The lattice parameter a and formation energy of 7 crystals of space group Im-3m that contain iridium were calculated with PET-OMat-S, using UPET, and are collected in the table.

| crystal | a (Å) | formation energy (eV/atom) |
|---|---|---|
| Ga4NiIr3 | 6.0702 | -0.350 |
| Ti4Ir7Ge6 | 8.0729 | -0.584 |
| Ga4CoIr3 | 6.0511 | -0.337 |
| MnGa4Ir3 | 6.0566 | -0.291 |
| Al4RhIr3 | 6.0222 | -0.989 |
| Ga4FeIr3 | 6.0394 | -0.306 |
| Zr4Ir7Ge6 | 8.2356 | -0.757 |

The lattice parameter a ranges from 6.0222 Å for Al4RhIr3 to 8.2356 Å for Zr4Ir7Ge6. No clear relation between lattice parameter a and formation energy is apparent in this table. The mean lattice parameter a is 6.0543 Å among the 4 crystals that contain gallium and 7.4436 Å among the remainder. Although the lattice parameter a of MnGa4Ir3 (6.0566 Å) is close to that of Al4RhIr3 (6.0222 Å), the formation energy is -0.291 eV/atom for MnGa4Ir3 and -0.989 eV/atom for Al4RhIr3.